Listed below are 15 crystals of space group R-3m together with their band gap and maximum atomic spin moment. The values come from HSE06 calculations performed in the unnamed code. Before these calculations, all structures were relaxed with PBE. Unlike the other columns, the mean atomic mass is obtained from the formula rather than from the calculations.

```json
[
  {"crystal": "Li2MgMn3O8", "mean atomic mass (u)": 23.64, "band gap (eV)": 3.4, "max. spin moment of an atom (μB)": 2.691},
  {"crystal": "Li4MnCo3O8", "mean atomic mass (u)": 24.22, "band gap (eV)": 0.0, "max. spin moment of an atom (μB)": 1.963},
  {"crystal": "Li2Mn3NiO8", "mean atomic mass (u)": 26.10, "band gap (eV)": 2.1, "max. spin moment of an atom (μB)": 2.696},
  {"crystal": "Li2Mn3CoO8", "mean atomic mass (u)": 26.12, "band gap (eV)": 0.0, "max. spin moment of an atom (μB)": 2.372},
  {"crystal": "Mn3Cr3O8", "mean atomic mass (u)": 32.06, "band gap (eV)": 0.0, "max. spin moment of an atom (μB)": 4.043},
  {"crystal": "Mn3Fe3O8", "mean atomic mass (u)": 32.88, "band gap (eV)": 0.0, "max. spin moment of an atom (μB)": 4.006},
  {"crystal": "K4CrPtF12", "mean atomic mass (u)": 35.08, "band gap (eV)": 0.0, "max. spin moment of an atom (μB)": 1.730},
  {"crystal": "K4MnPtF12", "mean atomic mass (u)": 35.24, "band gap (eV)": 4.2, "max. spin moment of an atom (μB)": 2.571},
  {"crystal": "MnO", "mean atomic mass (u)": 35.47, "band gap (eV)": 2.9, "max. spin moment of an atom (μB)": 4.257},
  {"crystal": "NiO", "mean atomic mass (u)": 37.35, "band gap (eV)": 4.4, "max. spin moment of an atom (μB)": 1.683},
  {"crystal": "K4PtMoF12", "mean atomic mass (u)": 37.52, "band gap (eV)": 2.3, "max. spin moment of an atom (μB)": 1.109},
  {"crystal": "Cs4CrPtF12", "mean atomic mass (u)": 55.93, "band gap (eV)": 0.0, "max. spin moment of an atom (μB)": 1.741},
  {"crystal": "Mn3SnN", "mean atomic mass (u)": 59.51, "band gap (eV)": 0.0, "max. spin moment of an atom (μB)": 3.308},
  {"crystal": "MnSe", "mean atomic mass (u)": 66.95, "band gap (eV)": 2.5, "max. spin moment of an atom (μB)": 4.456},
  {"crystal": "VAuO2", "mean atomic mass (u)": 69.98, "band gap (eV)": 0.0, "max. spin moment of an atom (μB)": 0.827}
]
```

Comparing the maximum atomic spin moment with the mean atomic mass across the table reveals no consistent pattern. The maximum atomic spin moments range from 0.827 μB for VAuO2 to 4.456 μB for MnSe.